**Results for point defects in crystals that contain sulfur: change in volume per atom and distance to the site's neighbours**

The table below lists the change in volume per atom and distance to the site's neighbours of 13 point defects in crystals that contain sulfur, which we calculate with MACE-MPA-0+D3(BJ) in MACE.

| crystal | crystal structure | defect | change in volume (%) | mean distance to neighbours (Å) |
|---|---|---|---|---|
| ZnS | R3m | Sb-doped, cell of 24 atoms | 2.733 | 2.510 |
| MoS2 | P6_3/mmc | 25% As, +2% biaxial strain in the (0001) plane | 2.242 | 2.556 |
| WMoTeS3 | P3m1 | 8.33% Cl | 1.172 | 2.478 |
| Ga4Se3S | P3m1 | 4.17% Hg | 1.063 | 2.643 |
| HfSn2SeS5 | P3m1 | 5% Sb | 0.833 | 2.921 |
| Zn2SeS | P3m1 | 5.56% Li | 0.318 | 2.415 |
| In2SeS | P-6m2 | 6.25% Hg | 0.311 | 2.732 |
| Sb2S3 | Pnma | Bi-doped, cell of 40 atoms | 0.218 | 2.700 |
| Ga2In6Se5S3 | P3m1 | 5.56% Pb | 0.154 | 2.660 |
| GaTlSeS | P3m1 | I-doped, cell of 32 atoms | -0.124 | 2.768 |
| BiSBr | Pnma | Cd-doped, cell of 24 atoms | -0.548 | 2.731 |
| Sn4SeS7 | Pm | N-doped, cell of 24 atoms | -1.974 | 2.201 |
| Ga4SeS3 | P3m1 | C-doped, cell of 32 atoms | -4.898 | 1.976 |

We find no clear connection between the distance to the site's neighbours and the change in volume per atom of these crystals. The mean change in volume per atom is -0.540 % among the 8 crystals that contain selenium and 1.163 % among the others.